**Formation energy and volume per atom of crystals that contain tantalum**

This table reports the formation energy and volume per atom of 7 crystals that contain tantalum, calculated with HSE06 using the unnamed code. The column of mean atomic masses is derived from the formulas rather than computed.

```
crystal,structure,formation energy (eV/atom),volume per atom (Å³),mean atomic mass (u)
TaAg4,I4/m,0.449,17.27,122.5
TaMoAs4,P2/m,-0.453,17.18,96.1
Ta2V2Si4As3P,I4mm,-0.577,14.71,69.3
ZrTaSi,Fmmm,-0.769,17.33,100.1
Ta7NbN8,P-6m2,-1.211,10.49,92.0
TaNbN2,Pbcm,-1.239,10.48,75.5
TaNb7N8,P-6m2,-1.261,10.46,59.0
```

Of all entries, TaNb7N8 has the lowest formation energy at −1.261 eV/atom, whereas TaAg4 reaches 0.449 eV/atom, the highest formation energy listed. There is a general tendency for the formation energy to be higher where the volume per atom is larger. An exception is ZrTaSi: its volume per atom (17.33 Å³) is larger than that of TaMoAs4 (17.18 Å³), yet its formation energy, −0.769 eV/atom, is lower than that of TaMoAs4 (−0.453 eV/atom).